Mean nearest-neighbour distance, elastic constant C12, elastic constant C33 and shear modulus of crystals of space group I4/mmm

The table below lists the mean nearest-neighbour distance, elastic constant C12, elastic constant C33 and shear modulus of 10 crystals of space group I4/mmm. I calculated all values with r2SCAN in the unnamed code.

```
crystal,mean nearest-neighbour distance (Å),C12 (GPa),C33 (GPa),shear modulus (GPa)
La2Sb,3.3269,33.1,111.4,32.2
Sc2Zn4FeGe2,2.5990,54.0,138.1,51.3
ThAl8Ni4,2.5931,64.5,261.8,91.1
LiAgO,1.9757,82.4,100.3,25.4
ThPd2Ge2,2.6516,95.8,200.3,48.9
Cr2Ga,2.4468,140.7,295.0,111.5
Al2Pt,2.5858,173.6,377.7,44.1
TaNbGe,2.6700,188.2,371.5,56.2
HfTi2N3,2.1000,202.8,540.3,180.7
PtRhRu2,2.6850,209.6,480.3,183.2
```

Of all entries, PtRhRu2 has the highest elastic constant C12, at 209.6 GPa, and La2Sb the lowest, at 33.1 GPa. Crystals with a higher elastic constant C33 mostly have a higher elastic constant C12 as well. There are exceptions, such as Sc2Zn4FeGe2 and LiAgO: Sc2Zn4FeGe2 has the higher elastic constant C33 (138.1 GPa against 100.3 GPa), yet its elastic constant C12 is lower (54.0 GPa against 82.4 GPa).